Crystals of space group I4_1/amd: volume per atom, maximum zone-centre phonon frequency without LO shift and static permittivity

The table below lists the calculated volume per atom, maximum zone-centre phonon frequency without LO shift and static permittivity of 8 crystals of space group I4_1/amd. All values were obtained with PBE in VASP.

| crystal | volume per atom (Å³) | max. phonon at Γ, no LO shift (cm⁻¹) | static relative permittivity |
|---|---|---|---|
| YPO4 | 12.228 | 1002.6 | 9 |
| SiO2 | 8.837 | 900.2 | 10 |
| YAsO4 | 13.538 | 837.0 | 10 |
| ZrSiO4 | 11.197 | 971.6 | 13 |
| SrCu2O2 | 15.198 | 579.3 | 16 |
| ZrTiO4 | 12.563 | 875.5 | 26 |
| LiInO2 | 11.390 | 532.2 | 26 |
| ZrSnO4 | 13.514 | 798.2 | 32 |

Of all entries, YPO4 shows the lowest static permittivity, 9, and ZrSnO4 the highest, 32. The maximum zone-centre phonon frequency without LO shift and the static permittivity tend to move in opposite directions: a higher maximum zone-centre phonon frequency without LO shift usually comes with a lower static permittivity. An exception is found in ZrSiO4 and YAsO4. The maximum zone-centre phonon frequency without LO shift is 971.6 cm⁻¹ for ZrSiO4 and 837.0 cm⁻¹ for YAsO4, so ZrSiO4 has the higher maximum zone-centre phonon frequency without LO shift, while its static permittivity, 13, is higher than that of YAsO4, 10. Among the entries, 3 contain zirconium. Their mean static permittivity is 24, compared with 14 for the rest.